# Results for crystals that contain manganese: maximum atomic spin moment and bulk modulus

The following table gives the maximum atomic spin moment and bulk modulus of 6 crystals that contain manganese. Every value in it was calculated with r2SCAN+rVV10 in VASP 6.6.1.

| crystal | max. spin moment of an atom (μB) | bulk modulus (GPa) |
|---|---|---|
| MnAg (CsCl type) | 4.157 | 103 |
| MnRh (CsCl type) | 3.706 | 192 |
| MnH2O2 (P-3m1) | 4.566 | 63 |
| SrMnO3 (cubic perovskite) | 2.679 | 204 |
| MnPt3 (Cu3Au type) | 4.041 | 239 |
| KMnBi (P4/nmm) | 4.262 | 26 |

On the whole, crystals with a higher bulk modulus have a smaller maximum atomic spin moment, though the rule is not strict. Compare MnH2O2 and KMnBi. The bulk modulus is 63 GPa for MnH2O2 and 26 GPa for KMnBi, the maximum atomic spin moment 4.566 μB and 4.262 μB. Here the crystal with the higher bulk modulus has the larger maximum atomic spin moment, contrary to the trend. At one end of the range in bulk modulus stands MnPt3 with 239 GPa, at the other KMnBi with 26 GPa.